Calculated values of the density, effective electron mass and volume per atom are reported for 9 crystals that contain germanium. SIESTA was used throughout, with PBEsol as the method.

| crystal | density (g/cm³) | electron mass (mₑ) | volume per atom (Å³) |
|---|---|---|---|
| GeSe2 (I-42d) | 4.717 | 0.504 | 27.055 |
| SiGe3N4O2 (P1) | 4.191 | 0.424 | 13.235 |
| Ge2SiN4 (P2_1/m) | 4.572 | 0.382 | 11.901 |
| Si2GeSn3N8 (Pm) | 5.252 | 0.255 | 13.482 |
| Ge3N4 (P6_3/m) | 5.143 | 0.236 | 12.634 |
| GeO2 (rutile) | 5.988 | 0.194 | 9.672 |
| ZnCdGeO4 (Pmma) | 6.298 | 0.165 | 11.844 |
| GeSn3O8 (P2/m) | 6.513 | 0.142 | 11.830 |
| MgGeAs2 (Pna2_1) | 4.044 | 0.065 | 25.333 |

Crystals with a higher density tend to have a smaller volume per atom. An exception is found for Si2GeSn3N8 and Ge2SiN4. The density of Si2GeSn3N8 is higher (5.252 g/cm³ against 4.572 g/cm³), yet its volume per atom is larger (13.482 Å³ against 11.901 Å³). Although Si2GeSn3N8 has the larger volume per atom, it is denser than Ge2SiN4. This is explained by the higher mean atomic mass of Si2GeSn3N8, 42.64 u against 32.77 u, since the density is given by the mean atomic mass divided by the volume per atom. The volume per atom ranges from 9.672 Å³ for GeO2 to 27.055 Å³ for GeSe2.